**Values of electron affinity and ionisation energy in a set of films that contain germanium**

For 7 films that contain germanium, the electron affinity and ionisation energy were calculated with PW91 using VASP, and the results are collected below. Crystal structures were taken from earlier PBEsol relaxations.

<table>
<tr><th>crystal</th><th>crystal structure</th><th>film</th><th>electron affinity (eV)</th><th>ionisation energy (eV)</th></tr>
<tr><td>HgGeSe2(100)</td><td>Pmn2_1</td><td>7.8 Å</td><td>5.01</td><td>5.45</td></tr>
<tr><td>GeTe(10-10)</td><td>NiAs type</td><td>7.4 Å</td><td>4.16</td><td>4.25</td></tr>
<tr><td>Cs2GeCl6(111)</td><td>Fm-3m</td><td>5.9 Å</td><td>4.09</td><td>6.61</td></tr>
<tr><td>Ge2SnTe2Se(010)</td><td>Cm</td><td>4.2 Å</td><td>3.99</td><td>4.49</td></tr>
<tr><td>SiGeSn2(11-20)</td><td>R3m</td><td>6.4 Å, H-capped</td><td>3.70</td><td>4.79</td></tr>
<tr><td>SiGe3(11-20)</td><td>P3m1</td><td>11.9 Å, H-capped</td><td>3.54</td><td>4.46</td></tr>
<tr><td>Si3Ge(11-20)</td><td>R3m</td><td>5.8 Å, H-capped</td><td>3.36</td><td>4.85</td></tr>
</table>

Knowing the electron affinity of a crystal here says little about its ionisation energy.